## Results for crystals of three elements: electronic permittivity, volume per atom and band gap

Calculations with SOGGA, carried out in VASP, provide the electronic permittivity, volume per atom and band gap of the 13 crystals of three elements listed below.

\begin{tabular}{lrrrr}
\hline
crystal & structure & electronic relative permittivity & volume per atom (Å³) & band gap (eV) \\
\hline
BaTiO3 & R-3 & 5.0 & 13.93 & 3.54 \\
Y3AlO6 & R3 & 4.2 & 12.39 & 4.53 \\
LiTaO3 & cubic perovskite & 5.3 & 12.11 & 2.29 \\
YAl3O6 & R3 & 3.8 & 9.56 & 4.94 \\
LaLuO3 & P-6m2 & 3.8 & 19.53 & 1.74 \\
MgBe3Se4 & P-43m & 5.9 & 18.95 & 2.50 \\
LiNbO2 & P6\_3/mmc & 8.5 & 9.33 & 1.68 \\
TaAgO3 & cubic perovskite & 6.8 & 12.31 & 1.58 \\
HfSi3O8 & Immm & 4.0 & 9.00 & 3.51 \\
NaGaSe2 & I-42d & 5.7 & 25.58 & 1.73 \\
Hf3SiO8 & Immm & 4.6 & 11.12 & 2.67 \\
Mg3BeSe4 & P-43m & 5.2 & 23.42 & 2.58 \\
SrTiO3 & R-3 & 4.7 & 12.97 & 3.71 \\
\hline
\end{tabular}

The band gap is nearly the same for LaLuO3 and NaGaSe2 (1.74 eV and 1.73 eV), but their electronic permittivities differ clearly, at 3.8 and 5.7. In general, crystals with a larger band gap have a lower electronic permittivity, although the relation is not strict. One exception is BaTiO3, compared with LaLuO3. Although the band gap of BaTiO3 is larger (3.54 eV against 1.74 eV), its electronic permittivity (5.0) is higher than that of LaLuO3 (3.8).